## Single layers and their minimum direct gap, electron affinity and ionisation energy

The following table gives the minimum direct gap, electron affinity and ionisation energy for 10 single layers. Every entry is the result of an HSE06@PBE calculation performed with GPAW 26.7.0. The atomic positions and cell shapes are those obtained by an earlier relaxation with r2SCAN+rVV10.

| crystal | minimum direct gap (eV) | electron affinity (eV) | ionisation energy (eV) |
|---|---|---|---|
| Hg2MoO4 | 3.9 | 4.128 | 7.7 |
| PbBr2 | 4.0 | 3.949 | 7.6 |
| SnPS3 | 2.7 | 3.834 | 6.2 |
| NbSn2BiO6 | 4.2 | 2.124 | 6.1 |
| TlI | 3.4 | 2.230 | 5.6 |
| SiC | 3.5 | 2.120 | 5.5 |
| MoSe2 | 1.9 | 3.474 | 5.4 |
| Ge2Sb2Se5 | 0.9 | 4.501 | 5.4 |
| GeBiSbTe4 | 1.3 | 3.960 | 5.2 |
| ZrI2 | 0.9 | 3.333 | 4.2 |

There is a tendency, though not a strict one, for the minimum direct gap to increase with the ionisation energy. I note an exception in Hg2MoO4 and NbSn2BiO6. Although Hg2MoO4 has a higher ionisation energy (7.7 eV) than NbSn2BiO6 (6.1 eV), its minimum direct gap of 3.9 eV is smaller than the 4.2 eV found for NbSn2BiO6.